Calculated shear modulus, lattice parameter a and Fermi velocity of crystals of the CsCl type

The shear modulus, lattice parameter a and Fermi velocity given here for 15 crystals of the CsCl type come from PBEsol calculations in VASP.

| crystal | shear modulus (GPa) | a (Å) | mean Fermi velocity (×10⁵ m/s) |
|---|---|---|---|
| FeRh | 86.4 | 2.964 | 3.090 |
| ZnRh | 83.3 | 2.975 | 4.663 |
| NiB | 82.8 | 2.492 | 5.883 |
| TaW | 79.8 | 3.210 | 7.137 |
| ScZn | 47.5 | 3.303 | 3.355 |
| LuPd | 41.7 | 3.392 | 8.028 |
| HfPt | 33.1 | 3.287 | 6.240 |
| MgZr | 30.0 | 3.488 | 3.119 |
| GdMn | 24.9 | 3.480 | 3.406 |
| LiSc | 20.5 | 3.450 | 2.435 |
| LiGd | 16.6 | 3.686 | 2.570 |
| LaTl | 16.1 | 3.919 | 2.777 |
| MgHg | 14.4 | 3.437 | 14.149 |
| SrCa | 6.2 | 4.496 | 2.477 |
| PtSn | 5.1 | 3.326 | 7.252 |

Where the shear modulus is higher, the lattice parameter a is mostly smaller. MgZr is an exception: its shear modulus is higher than that of PtSn (30.0 GPa against 5.1 GPa), yet its lattice parameter a is larger (3.488 Å against 3.326 Å).